The table lists maximum atomic spin moment, density, volume per atom and degree of spin polarisation near the Fermi level for 14 crystals of two elements, all calculated with SCAN+rVV10 in VASP.

```
crystal             max. spin moment of an atom (μB)  density (g/cm³)  volume per atom (Å³)  degree of spin polarisation (%)
NiO (CsCl type)                                1.489             7.23                 8.575                              100
FeO (rock salt)                                3.677             6.23                 9.582                              100
VO2 (P4_2/mnm)                                 1.113             4.74                 9.689                              100
FeNi (P4/mmm)                                  2.862             8.75                10.872                               54
MoO2 (P4_2/mnm)                                1.851             6.23                11.368                              100
MnCu3 (Cu3Au type)                             4.007             8.36                12.199                               31
CoPt (P4/mmm)                                  2.151            16.38                12.879                               57
FePt (P4/mmm)                                  3.209            15.55                13.399                               51
MnO (wurtzite)                                 4.495             4.39                13.425                              100
MnPt3 (Cu3Au type)                             4.017            18.51                14.357                               31
FeS (rock salt)                                3.606             4.77                15.300                               88
MnAu3 (Cu3Au type)                             4.330            16.25                16.502                               27
MnAg3 (Cu3Au type)                             4.307             9.47                16.590                               29
FeSe (rock salt)                               3.530             6.36                17.596                               77
```

The density and the degree of spin polarisation near the Fermi level tend to move in opposite directions: a crystal whose density is higher usually has a lower degree of spin polarisation near the Fermi level. Compare CoPt with MnCu3: CoPt has the higher density, 16.38 g/cm³ against 8.36 g/cm³, and still its degree of spin polarisation near the Fermi level (57 %) is higher than that of MnCu3 (31 %).

In NiO versus FeS the tendency breaks down too. Although NiO has the higher density, at 7.23 g/cm³ against 4.77 g/cm³, the degree of spin polarisation near the Fermi level of NiO (100 %) is higher than that of FeS (88 %). CoPt and MnAu3 have nearly the same density, 16.38 g/cm³ and 16.25 g/cm³, yet clearly different values of degree of spin polarisation near the Fermi level: 57 % and 27 %. For the 5 crystals that contain oxygen, the mean degree of spin polarisation near the Fermi level comes to 100 %. The other crystals give a mean of 49 %. Step by step down the group, the degree of spin polarisation near the Fermi level goes down: MnCu3 31 %, MnAg3 29 %, MnAu3 27 %.